**Crystals that contain gallium: shear modulus, bulk modulus, Poisson's ratio and minimum optical phonon frequency**

This table gives calculated values of the shear modulus, bulk modulus, Poisson's ratio and minimum optical phonon frequency for 16 crystals that contain gallium. All calculations were carried out with SevenNet-0 in SevenNet 0.13.0.

| crystal | structure | shear modulus (GPa) | bulk modulus (GPa) | Poisson's ratio | min. optical phonon at Γ (cm⁻¹) |
|---|---|---|---|---|---|
| ScGaO3 | R32 | 76 | 190.1 | 0.3228 | 159 |
| GdY3Ga4O12 | Pm | 71 | 170.3 | 0.3167 | 82 |
| AlGaIn2O6 | P-6m2 | 70 | 173.5 | 0.3218 | 83 |
| AlGaCoRu | P4mm | 59 | 197.9 | 0.3640 | 110 |
| GaIn6N7 | R3m | 51 | 117.7 | 0.3118 | 40 |
| ScGaCu2O4 | Imm2 | 42 | 136.8 | 0.3610 | 35 |
| AlGaPN | Pmm2 | 36 | 86.6 | 0.3177 | 135 |
| Al4GaB3As8 | Cm | 31 | 76.0 | 0.3188 | 67 |
| AlGa3InP5 | Imm2 | 29 | 72.4 | 0.3216 | 57 |
| Ga5As4P | Imm2 | 28 | 62.4 | 0.3043 | 62 |
| AlGa4SbAs4 | R3m | 23 | 53.2 | 0.3144 | 32 |
| GaIn2As2P | P3m1 | 22 | 49.9 | 0.3112 | 41 |
| GaIn2BAs4 | Pm | 19 | 54.1 | 0.3402 | 40 |
| MgAlGaSe4 | I-4 | 18 | 34.1 | 0.2764 | 77 |
| Ga2Se2S | Cm | 15 | 23.7 | 0.2407 | 37 |
| LaZnGa | P-6m2 | 10 | 52.6 | 0.4074 | 28 |

Of the crystals in the table, ScGaO3 has the highest shear modulus (76 GPa) and LaZnGa the lowest shear modulus (10 GPa). There is a general tendency for the bulk modulus to rise with the shear modulus: a higher shear modulus mostly goes with a higher bulk modulus. Compare GdY3Ga4O12 with AlGaCoRu: GdY3Ga4O12 has the higher shear modulus (71 GPa against 59 GPa) but the lower bulk modulus (170.3 GPa against 197.9 GPa). The 4 crystals that contain oxygen have a mean shear modulus of 65 GPa, compared with 28 GPa for the others.